Using Quantum ESPRESSO, the band gap and formation energy of 10 crystals of space group C2/m that contain chlorine were calculated with PBE+D3(BJ). The results are set out in the table below. The column for mean atomic mass is included for comparison. It is fixed by the formula rather than obtained from the calculations.

| crystal | mean atomic mass (u) | band gap (eV) | formation energy (eV/atom) |
|---|---|---|---|
| LiGaCl4 | 36.41 | 3.201 | -1.47 |
| AuBiCl4 | 91.29 | 1.080 | -0.66 |
| Cd2HgCl6 | 70.90 | 2.507 | -1.02 |
| InAgCl4 | 60.75 | 1.786 | -0.98 |
| CaCdCl4 | 49.05 | 3.762 | -1.87 |
| CuBiCl4 | 69.05 | 0.654 | -0.79 |
| AgBiCl4 | 76.44 | 1.668 | -0.88 |
| Mg2CdCl6 | 41.52 | 4.170 | -1.75 |
| CaMg3Cl8 | 33.05 | 5.270 | -2.13 |
| CuAsCl4 | 46.71 | 0.321 | -0.57 |

The highest formation energy in the table belongs to CuAsCl4, at -0.57 eV/atom, and the lowest to CaMg3Cl8, at -2.13 eV/atom. On the whole, the band gap is smaller where the formation energy is higher, though the tendency is not without exceptions. Compare AuBiCl4 with CuBiCl4. The formation energy of AuBiCl4 is -0.66 eV/atom, that of CuBiCl4 -0.79 eV/atom, and yet the band gap of AuBiCl4 (1.080 eV) is larger than that of CuBiCl4 (0.654 eV). It is worth remembering that PBE+D3(BJ) tends to give band gaps smaller than those found by measurement.